Here are 6 films that contain oxygen. The columns show ionisation energy and band gap. These are calculated values. The method is revPBE+D3(BJ), and the program is GPAW. These calculations used fixed structures. They had been relaxed earlier with PBEsol.

| crystal | crystal structure | film | ionisation energy (eV) | band gap (eV) |
|---|---|---|---|---|
| SiGeO4(100) | P-42_1m | 4.3 Å | 8.52 | 3.3 |
| AlGaO3(10-11) | R-3 | 16.1 Å | 6.87 | 2.8 |
| MgZnO2(010) | Pmmn | 6.4 Å | 5.02 | 2.2 |
| Mg5Zn5Se6O4(11-20) | – | 10 Å, O at the surface | 5.23 | 1.9 |
| Bi2SeO2(101) | I4/mmm | 11.1 Å | 4.24 | 1.4 |
| GaInCu2O4(10-10) | P-3m1 | 13.6 Å | 4.78 | 0.4 |

The top value of the ionisation energy belongs to SiGeO4(100): 8.52 eV. The bottom value belongs to Bi2SeO2(101): 4.24 eV. The band gap and the ionisation energy tend to rise together. A larger band gap usually comes with a higher ionisation energy. Some crystals may not follow. Not every pair fits. MgZnO2(010) has the larger band gap, 2.2 eV compared with 1.9 eV for Mg5Zn5Se6O4(11-20). Its ionisation energy, 5.02 eV, is lower than the 5.23 eV of Mg5Zn5Se6O4(11-20).